## Minimum direct gaps for a set of crystals of space group P31m that contain oxygen

For 7 crystals of space group P31m that contain oxygen, the minimum direct gaps were calculated with r2SCAN using VASP 6.6.1. The results are given below. The mean atomic mass is not a calculated result but follows from the formula.

| crystal | mean atomic mass (u) | minimum direct gap (eV) |
|---|---|---|
| Mg5ZnO6 | 24 | 3.7 |
| Mg3Zn2CdO6 | 34 | 1.8 |
| MgZn3Cd2O6 | 45 | 1.1 |
| MgZn2Cd3O6 | 49 | 0.7 |
| MgCd5O6 | 57 | 0.6 |
| Zn6Te5O | 87 | 0.4 |
| ZnCd5O6 | 60 | 0.2 |

Across the table, the mean atomic mass generally falls as the minimum direct gap rises. The tendency does not hold for Zn6Te5O and ZnCd5O6. Although Zn6Te5O has the larger minimum direct gap, 0.4 eV compared with 0.2 eV, its mean atomic mass of 87 u is higher than the 60 u of ZnCd5O6. Of the crystals listed, Mg5ZnO6 has the largest minimum direct gap (3.7 eV) and ZnCd5O6 the smallest minimum direct gap (0.2 eV).